For 8 films with (100) faces that contain aluminium, I calculated the surface energy, work function and density of states near the Fermi level with PBE, using VASP. The values are collected below.

```
crystal,crystal structure,film,surface energy (J/m²),work function (eV),DOS within 0.2 eV of the Fermi level (states/eV per atom)
Al4CuRh(100),I422,9.0 Å,1.450,4.33,0.398
Al4CuRu(100),P4/nmm,6.2 Å,1.315,4.31,0.519
VAl3(100),I4/mmm,9.4 Å,1.895,4.41,0.645
TiAl4(100),C2/m,7.2 Å,1.377,4.40,0.738
Al6CuPt2(100),I4/mmm,4.2 Å,1.314,4.40,0.618
AlCoAg(100),I4mm,5.8 Å,1.628,4.18,1.163
Hf2AlNi2(100),P4/mbm,3.5 Å,2.075,3.70,1.002
Zn2Al5(100),C2/m,4.7 Å,0.798,4.09,0.427
```

In this set of crystals, the work function and the density of states near the Fermi level do not appear to be related in any clear way.